We worked through 6 crystals of space group Imm2 that contain nitrogen in the unnamed code, computing the shear modulus, effective electron mass and effective hole mass of each with PBEsol, and the results went into the table below.

| crystal | shear modulus (GPa) | electron mass (mₑ) | hole mass (mₑ) |
|---|---|---|---|
| TaNbN2 | 260 | 0.456 | 0.2 |
| YSc3InN5 | 130 | 0.287 | 0.5 |
| AlGa2N3 | 110 | 0.211 | 0.5 |
| Al2Ga2InN5 | 94 | 0.188 | 0.5 |
| Ge3Sn3N8 | 116 | 0.126 | 0.7 |
| Ga5AsP3N | 54 | 0.074 | 0.2 |

On the whole, shear modulus and effective electron mass moved together here. Where the shear modulus was higher, the effective electron mass was mostly larger. Take Ge3Sn3N8 and AlGa2N3. Ge3Sn3N8 had a higher shear modulus (116 GPa vs. 110 GPa) but a smaller effective electron mass (0.126 mₑ vs. 0.211 mₑ), which went against the trend. The 3 crystals that contain gallium had a mean shear modulus of 86 GPa, compared with 169 GPa for the others. The highest shear modulus in the table belonged to TaNbN2 (260 GPa), and the lowest shear modulus belonged to Ga5AsP3N (54 GPa).